The table below lists the effective electron mass and minimum direct gap of 10 crystals that contain germanium, all calculated with PBEsol in VASP. Prior to the calculations reported here, each structure was relaxed with PBE.

```
crystal,structure,electron mass (mₑ),minimum direct gap (eV)
CdGeN2,P2_1/c,0.1,0.704
Cs2RbGe3I9,P-3m1,0.1,0.575
Ge5SnN8,I-4,0.2,1.078
Si13Ge3,Pm,0.3,0.589
Mg2GeSnO6,R3,0.3,3.035
Zr3Ge3N8,R3,0.3,1.224
Si3Ge3N8,R-3m,0.4,2.598
Zn5Ge3O8,Pm,0.6,1.628
GeC2O6,C2,0.8,4.441
Sc2SiGeO7,Cm,2.3,4.475
```

The mean effective electron mass is 1.0 mₑ for the 4 crystals that contain oxygen and 0.2 mₑ for all the others. Broadly speaking, the effective electron mass and the minimum direct gap rise together, though there are some exceptions. Si13Ge3 and Ge5SnN8 are a case where the tendency fails, since Si13Ge3 has the larger effective electron mass (0.3 mₑ compared with 0.2 mₑ) but a minimum direct gap that is smaller (0.589 eV compared with 1.078 eV). A further exception is found with Zn5Ge3O8 and Mg2GeSnO6. Here Zn5Ge3O8 has the larger effective electron mass (0.6 mₑ against 0.3 mₑ), yet its minimum direct gap is smaller than that of Mg2GeSnO6 (1.628 eV against 3.035 eV).